The values in the table are computed ones: the work function and density of states near the Fermi level of 6 films with (111) faces, from PBEsol runs in PySCF. The crystal structures were relaxed beforehand with PBE, a different method from the one used for these values.

```
crystal      crystal structure                     film  work function (eV)  DOS within 0.2 eV of the Fermi level (states/eV per atom)
Au3Pt2(111)                  –  12 Å, Pt at the surface               6.000                                                      0.607
PdPt3(111)          Cu3Au type                    9.1 Å               5.743                                                      1.994
Au(111)                      –  12 Å, Au at the surface               5.334                                                      0.307
Pd(111)                    fcc                    9.1 Å               5.295                                                      2.343
Ru(111)                    fcc                   19.8 Å               5.247                                                      1.222
PtSn2(111)            fluorite                   15.1 Å               4.104                                                      0.464
```

In this table the density of states near the Fermi level and the work function show no clear relation to each other. Among these crystals, PtSn2(111) has the smallest work function, 4.104 eV, while Au3Pt2(111) has the largest work function, 6.000 eV.